## Films with (10-10) faces that contain antimony: surface energy, mean nearest-neighbour distance and work function

This brief covers 12 films with (10-10) faces that contain antimony. Their surface energy, mean nearest-neighbour distance and work function, as listed in the table, were calculated with PBEsol in VASP 6.6.1.

```
crystal          crystal structure    film  surface energy (J/m²)  mean nearest-neighbour distance (Å)  work function (eV)
LiSbTe2(10-10)               P-3m1   3.7 Å                    0.5                                2.919                 5.1
NiCuSb2(10-10)               P-3m1   7.0 Å                    0.8                                2.499                 4.7
FeSb(10-10)              NiAs type   6.8 Å                    1.4                                2.491                 4.6
PdSb(10-10)              NiAs type  10.6 Å                    0.9                                2.683                 4.6
Hf3Sb2S3(10-10)              P-62m  18.8 Å                    1.3                                2.546                 4.4
SbTe(10-10)                  P-3m1  12.4 Å                    0.5                                2.895                 4.1
Pb5Sb(10-10)                   R32   5.2 Å                    0.4                                3.167                 4.1
HfNi2Sb(10-10)            P6_3/mmc  10.8 Å                    2.3                                2.480                 3.9
SrAg4Sb2(10-10)               R-3m   4.1 Å                    0.8                                2.787                 3.9
Li6SbAs(10-10)                R-3m   5.2 Å                    0.9                                2.494                 3.6
NaSnSb(10-10)               P6_3mc   7.5 Å                    0.5                                2.990                 3.6
Na3Sb(10-10)              P6_3/mmc   9.2 Å                    0.7                                2.957                 3.1
```

In terms of surface energy, HfNi2Sb(10-10) (2.3 J/m²) and Pb5Sb(10-10) (0.4 J/m²) mark the two ends of the range. Mean nearest-neighbour distance and surface energy broadly run against each other in this set, with a larger mean nearest-neighbour distance usually matched by a lower surface energy. PdSb(10-10) and NiCuSb2(10-10) run against this tendency. The mean nearest-neighbour distance of PdSb(10-10) is larger (2.683 Å against 2.499 Å), yet its surface energy is higher (0.9 J/m² against 0.8 J/m²). HfNi2Sb(10-10) and Li6SbAs(10-10) have nearly the same mean nearest-neighbour distance (2.480 Å and 2.494 Å) but clearly different values of surface energy (2.3 J/m² and 0.9 J/m²).